**Arsenic-doped crystals: calculated maximum gap near the Fermi level, substitution energy and change in volume per atom**

The following table gives maximum gap near the Fermi level, substitution energy and change in volume per atom for 10 arsenic-doped crystals. The values were obtained with r2SCAN, as implemented in the unnamed code.

```
crystal	crystal structure	defect	max. gap near the Fermi level (eV)	substitution energy (eV)	change in volume (%)
BeTe	wurtzite	As-doped, cell of 36 atoms	2.5	1.28	-1.69
KZn2BBr2O3	R32	As-doped, cell of 36 atoms	2.0	5.85	-0.75
Sc2O3	R-3c	As-doped, cell of 40 atoms	1.5	9.07	3.93
GaN	zinc blende	As-doped, cell of 54 atoms	1.5	3.47	2.96
Cd5HgS6	P3m1	As-doped, cell of 36 atoms	0.9	2.59	0.63
Sc2S3	Fddd	As-doped, cell of 40 atoms	0.8	3.20	0.51
CdGeP2	I-42d	As-doped, cell of 32 atoms	0.7	1.51	0.94
BiFeO3	R3c	As-doped, cell of 40 atoms	0.7	2.64	3.41
Si9Sn	R3m	As-doped, cell of 40 atoms	0.5	-0.23	-1.56
AlAgO2	P6_3/mmc	As-doped, cell of 32 atoms	0.3	7.57	3.62
```

The highest substitution energy belongs to As-doped Sc2O3 (9.07 eV). The lowest belongs to As-doped Si9Sn (-0.23 eV). The substitution energy and the change in volume per atom tend to rise together: a higher substitution energy usually comes with a larger change in volume per atom.

The tendency fails for As-doped KZn2BBr2O3 and As-doped CdGeP2. Although As-doped KZn2BBr2O3 has the higher substitution energy, 5.85 eV against 1.51 eV, its change in volume per atom of -0.75 % is smaller than the 0.94 % of As-doped CdGeP2. As-doped Cd5HgS6 and As-doped BiFeO3 have almost the same substitution energy (2.59 eV and 2.64 eV) but clearly different change in volume per atom (0.63 % and 3.41 %).

The defects are neutral, and their energies refer to atoms exchanged with the pure elements.